### Maximum shift of a host atom and outward shift of the neighbours: results for cobalt vacancies

This table covers 7 cobalt vacancies. Listed are maximum shift of a host atom and outward shift of the neighbours, calculated at the PBE level with GPAW.

```
crystal,crystal structure,defect,max. shift of a host atom (Å),mean outward shift of neighbours (Å)
FeCoF4,Cmmm,"Co vacancy, cell of 23 atoms",0.23,0.184
MnCoF4,Cmm2,"Co vacancy, cell of 23 atoms",0.35,0.255
ZnCo2S4,spinel,"Co vacancy, cell of 27 atoms",0.14,0.071
CoSi,P2_13,"Co vacancy, cell of 31 atoms",0.09,-0.035
Mn2CoCuSb2,R3m,"Co vacancy, cell of 23 atoms",0.14,-0.039
Co4Si3Ge,R3,"Co vacancy (next to 6 Co, 1 Ge and 6 Si), cell of 31 atoms",0.12,-0.033
YGa5Co,P4/mmm,"Co vacancy, cell of 27 atoms",0.05,-0.050
```

The Co vacancy in MnCoF4 has the largest outward shift of the neighbours, 0.255 Å, and the Co vacancy in YGa5Co the smallest, -0.050 Å. Crystals with a larger outward shift of the neighbours mostly have a larger maximum shift of a host atom as well. The Co vacancy in Co4Si3Ge and the Co vacancy in Mn2CoCuSb2 run against this tendency. The Co vacancy in Co4Si3Ge has the larger outward shift of the neighbours, -0.033 Å against -0.039 Å, yet its maximum shift of a host atom is smaller: 0.12 Å against 0.14 Å.